## Table of net spin moment per atom, density of states near the Fermi level and degree of spin polarisation near the Fermi level for crystals that contain hafnium

This page collects the calculated net spin moment per atom, density of states near the Fermi level and degree of spin polarisation near the Fermi level of 12 crystals that contain hafnium, obtained with PBE in Quantum ESPRESSO 7.5. Relaxation of the structures was done earlier with PBEsol, not with the method used here.

| crystal | structure | net moment per atom (μB) | DOS within 0.2 eV of the Fermi level (states/eV per atom) | degree of spin polarisation (%) |
|---|---|---|---|---|
| HfRuPb2O6 | I4mm | 0.20 | 0.29 | 94.0 |
| HfFeNO | R3m | 0.75 | 0.50 | 100.0 |
| ZrHfVN3 | Imm2 | 0.22 | 0.43 | 18.1 |
| HfCrN2 | P4/mmm | 0.71 | 0.33 | 15.0 |
| Ca2HfMnBi4 | P-4m2 | 0.36 | 0.49 | 58.0 |
| Sr2HfRuO6 | I4/m | 0.20 | 0.27 | 98.6 |
| HfCrNO | R3m | 0.25 | 0.41 | 95.6 |
| HfRuPb2O6 | I4/m | 0.20 | 0.29 | 95.8 |
| Li2HfVO4 | P4/mmm | 0.24 | 0.25 | 48.5 |
| HfVCu2O4 | P4/mmm | 0.30 | 0.33 | 29.1 |
| HfRuPb2O6 | Fm-3m | 0.20 | 0.28 | 92.8 |
| ZrHfCrN3 | I4mm | 0.42 | 0.34 | 5.6 |

On the whole, the net spin moment per atom is larger where the density of states near the Fermi level is higher. One exception is HfRuPb2O6 (I4mm) compared with Li2HfVO4: a higher density of states near the Fermi level (0.29 states/eV per atom against 0.25 states/eV per atom), but a smaller net spin moment per atom (0.20 μB against 0.24 μB). The 5 crystals that contain nitrogen have a mean net spin moment per atom of 0.47 μB, the others one of 0.24 μB.